None of the values below were measured. The density and volume per atom of these 9 crystals of the CsCl type were calculated with PBE in the unnamed plane-wave code.

| crystal | density (g/cm³) | volume per atom (Å³) |
|---|---|---|
| TaBe | 11.77 | 13.4 |
| BeBi | 8.69 | 20.8 |
| InSe | 6.72 | 24.0 |
| EuMn | 6.46 | 26.6 |
| SbBr | 6.19 | 27.0 |
| CaNb | 4.46 | 24.8 |
| TiSi | 4.18 | 15.1 |
| CaC | 2.85 | 15.2 |
| LiF | 2.57 | 8.4 |

No clear pattern links volume per atom and density among these crystals. Mean atomic mass over volume per atom: that is all density is. In units of u and Å³, a factor of 1.6605 converts the ratio to g/cm³. SbBr tops the list for volume per atom with 27.0 Å³, while LiF comes last with 8.4 Å³.